The values in the table are not measured but calculated: electron affinity, band gap and ionisation energy for 7 films that contain arsenic, obtained with AM05 in SIESTA 5.4.2.

<table>
<tr><th>crystal</th><th>crystal structure</th><th>film</th><th>electron affinity (eV)</th><th>band gap (eV)</th><th>ionisation energy (eV)</th></tr>
<tr><td>BaZn2As2(101)</td><td>I4/mmm</td><td>11.7 Å</td><td>3.81</td><td>0.432</td><td>4.2</td></tr>
<tr><td>Zn3AsP5(001)</td><td>–</td><td>14 Å, As at the surface</td><td>3.04</td><td>1.458</td><td>4.5</td></tr>
<tr><td>GaAs(110)</td><td>zinc blende</td><td>22.0 Å</td><td>3.97</td><td>0.801</td><td>4.8</td></tr>
<tr><td>SbAs(11-20)</td><td>R3m</td><td>6.1 Å</td><td>4.34</td><td>0.430</td><td>4.8</td></tr>
<tr><td>GaIn4As4P(100)</td><td>I-4m2</td><td>6.3 Å</td><td>4.41</td><td>0.371</td><td>4.8</td></tr>
<tr><td>Cd2Si2AsP3(11-20)</td><td>–</td><td>8 Å, As at the surface</td><td>4.44</td><td>0.479</td><td>4.9</td></tr>
<tr><td>AgAsO2(001)</td><td>C2</td><td>18.9 Å</td><td>2.75</td><td>2.293</td><td>5.0</td></tr>
</table>

Crystals with a larger band gap mostly have a smaller electron affinity. Check Cd2Si2AsP3(11-20) and SbAs(11-20) for yourself. Cd2Si2AsP3(11-20) has the larger band gap (0.479 eV, against 0.430 eV for SbAs(11-20)), yet its electron affinity (4.44 eV) is larger than that of SbAs(11-20) (4.34 eV). The electron affinity ranges from 2.75 eV for AgAsO2(001) up to 4.44 eV for Cd2Si2AsP3(11-20).